The table lists the maximum zone-centre phonon frequency without LO shift, band gap, Poisson's ratio and Debye temperature of 6 crystals that contain selenium. We calculate all values with PBEsol in GPAW 26.7.0.

| crystal | max. phonon at Γ, no LO shift (cm⁻¹) | band gap (eV) | Poisson's ratio | elastic Debye temperature (K) |
|---|---|---|---|---|
| Mg2AlCuSe4 (I-42m) | 344.3 | 1.370 | 0.350 | 257.3 |
| MgZn2Se3 (Imm2) | 293.1 | 1.617 | 0.330 | 257.2 |
| Ba3SeO2 (P-3m1) | 339.9 | 1.311 | 0.287 | 256.1 |
| ZnCdSe2 (P-4m2) | 204.2 | 0.736 | 0.341 | 221.6 |
| MgZnTeSe (Pmm2) | 284.5 | 1.217 | 0.336 | 220.7 |
| ZnWSe4 (P2/c) | 266.6 | 0.000 | 0.367 | 185.2 |

Most crystals follow one pattern here: the larger the band gap, the higher the Debye temperature. MgZn2Se3 does not follow this trend. Its band gap is larger than that of Mg2AlCuSe4 (1.617 eV against 1.370 eV), but its Debye temperature is lower (257.2 K against 257.3 K). Averaged over the 3 crystals that contain magnesium, the band gap is 1.401 eV. For the remaining crystals, the mean is 0.682 eV.